Minimum direct gap, ionisation energy, mean nearest-neighbour distance and electron affinity in films that contain indium

Here are 8 films that contain indium, each with its minimum direct gap, ionisation energy, mean nearest-neighbour distance and electron affinity as calculated by r2SCAN. The calculations were run in the unnamed code.

| crystal | crystal structure | film | minimum direct gap (eV) | ionisation energy (eV) | mean nearest-neighbour distance (Å) | electron affinity (eV) |
|---|---|---|---|---|---|---|
| Al3InSb3As(11-20) | R3m | 8.7 Å | 0.791 | 4.84 | 2.576 | 4.06 |
| ScIn2Cu3O6(010) | C2/m | 9.8 Å | 0.864 | 4.36 | 1.891 | 3.49 |
| Al2In2PN3(010) | Cm | 8.8 Å | 1.220 | 5.48 | 1.976 | 4.26 |
| InP(10-10) | wurtzite | 7.1 Å | 1.538 | 5.40 | 2.498 | 3.87 |
| Sc2InN3(010) | Immm | 9.2 Å | 1.782 | 4.16 | 2.225 | 2.58 |
| In3AsP2(11-20) | P3m1 | 4.2 Å | 2.105 | 5.51 | 2.510 | 3.49 |
| Ga2InAs2P(11-20) | P3m1 | 4.1 Å | 2.117 | 5.55 | 2.384 | 3.55 |
| ScInO3(10-11) | R-3 | 13.2 Å | 2.981 | 6.34 | 2.040 | 3.50 |

Crystals with a higher ionisation energy tend to have a larger minimum direct gap as well. One exception is Al3InSb3As(11-20). Its ionisation energy of 4.84 eV is higher than the 4.16 eV of Sc2InN3(010), but its minimum direct gap, at 0.791 eV, is smaller than that of Sc2InN3(010), at 1.782 eV. No crystal here exceeds ScInO3(10-11) in minimum direct gap, which reaches 2.981 eV, and none falls below Al3InSb3As(11-20), at 0.791 eV.